The table lists volume per atom and maximum zone-centre phonon frequency without LO shift for 20 crystals that contain aluminium, calculated with PET-OMat-S in UPET 0.3.1.

| crystal | structure | volume per atom (Å³) | max. phonon at Γ, no LO shift (cm⁻¹) |
|---|---|---|---|
| ScAlN2 | P4/mmm | 10.2 | 630 |
| AlCu3 | Fm-3m | 12.4 | 285 |
| Ti2Al6Mo | C222 | 16.3 | 344 |
| Al5Cu3Ir | Imm2 | 14.8 | 351 |
| TiNb3Al2Cu6 | P-3m1 | 14.5 | 263 |
| Hf4Al2CN | P-3m1 | 16.3 | 612 |
| LaPrAl2Si2 | Imm2 | 22.5 | 417 |
| Sc5AlN6 | P31m | 13.1 | 651 |
| AlBAsN | Pmm2 | 12.5 | 899 |
| BaEuAl8 | Cmmm | 22.5 | 361 |
| Hf2MnAl2Mo | Amm2 | 16.7 | 445 |
| LuScAl4O8 | C2/m | 11.2 | 639 |
| AlGaW2S8 | Cm | 19.2 | 435 |
| AlFeNiPt | F-43m | 13.2 | 285 |
| YAl8Au4 | I4/mmm | 17.9 | 401 |
| AlCuSn | I4mm | 18.5 | 212 |
| TiAlCo | P3m1 | 14.2 | 302 |
| Al3CoAgPt | P4mm | 14.3 | 350 |
| Al2PtRh | P4/mmm | 14.1 | 379 |
| Al4NiRu | R-3m | 16.1 | 307 |

Volume per atom and maximum zone-centre phonon frequency without LO shift are not clearly related here.